The values in the table are computed ones: the maximum atomic spin moment and gap between filled and empty levels of 12 point defects in crystals that contain oxygen, from r2SCAN runs in the unnamed plane-wave code. We did not relax the structures with the same method. They had been relaxed with PBEsol before these calculations.

```
crystal     crystal structure                                                                 defect  max. spin moment of an atom (μB)  gap between filled and empty levels (eV)
Ti2AlCuO6                  R3                                           Cu vacancy, cell of 39 atoms                              0.29                                     0.018
Sc3Zn2InO8                 Cm                             Sc vacancy (site 1 of 3), cell of 27 atoms                              0.24                                     0.000
Ba2LaNbO6                C2/m                                             Ti-doped, cell of 40 atoms                              0.49                                     0.205
BaTi2PbO6                I4mm                                              N-doped, cell of 40 atoms                              0.59                                     0.946
SrTiGeO5               P2_1/c                                           Sr vacancy, cell of 31 atoms                              0.61                                     0.824
MgTa2O6                Pmn2_1                                           Mg vacancy, cell of 35 atoms                              0.31                                     0.000
Ga4SiSnO10               Amm2                                                                  10% N                              0.63                                     0.860
AlGa3O6                    Cm                                                                4.17% N                              0.52                                     1.064
Si2GeO6                    C2                                             Sb-doped, cell of 36 atoms                              0.19                                     1.254
ScFeBi2O6                  R3                                             Sn-doped, cell of 40 atoms                              3.71                                     0.000
AlGaCu2O4                C2/m  Cd-doped, +2.4% biaxial strain in the (10-10) plane, cell of 32 atoms                              0.11                                     0.000
SrTiO3               P6_3/mmc                             Ti vacancy (site 1 of 2), cell of 29 atoms                              0.45                                     0.000
```

Sn-doped ScFeBi2O6 has the largest maximum atomic spin moment in the table, at 3.71 μB, and Cd-doped AlGaCu2O4 has the smallest maximum atomic spin moment, at 0.11 μB. For this set of crystals there is no obvious connection between the maximum atomic spin moment and the gap between filled and empty levels.